For 8 crystals that contain vanadium, the table gives the mean nearest-neighbour distances as calculated with PET-MAD-S 1.6 in UPET. The mean atomic mass is not a calculated result but follows from the formula.

| crystal | mean atomic mass (u) | mean nearest-neighbour distance (Å) |
|---|---|---|
| TaV (Cmme) | 116 | 2.5932 |
| ScVGaAs (Pmn2_1) | 60 | 2.5616 |
| TaVS5 (C2/m) | 56 | 2.2262 |
| TaVSiC (R3m) | 68 | 2.2160 |
| V2W5N7 (Amm2) | 80 | 2.1414 |
| Ti2VCN2 (I4/mmm) | 31 | 2.0735 |
| TaVO5 (P2/m) | 45 | 1.8074 |
| V2O5 (Pbam) | 26 | 1.6832 |

A higher mean atomic mass tends to go with a larger mean nearest-neighbour distance. One exception is V2W5N7 compared with ScVGaAs: a higher mean atomic mass (80 u against 60 u), but a smaller mean nearest-neighbour distance (2.1414 Å against 2.5616 Å). TaV has the largest mean nearest-neighbour distance in the table, 2.5932 Å, and V2O5 the smallest mean nearest-neighbour distance, 1.6832 Å.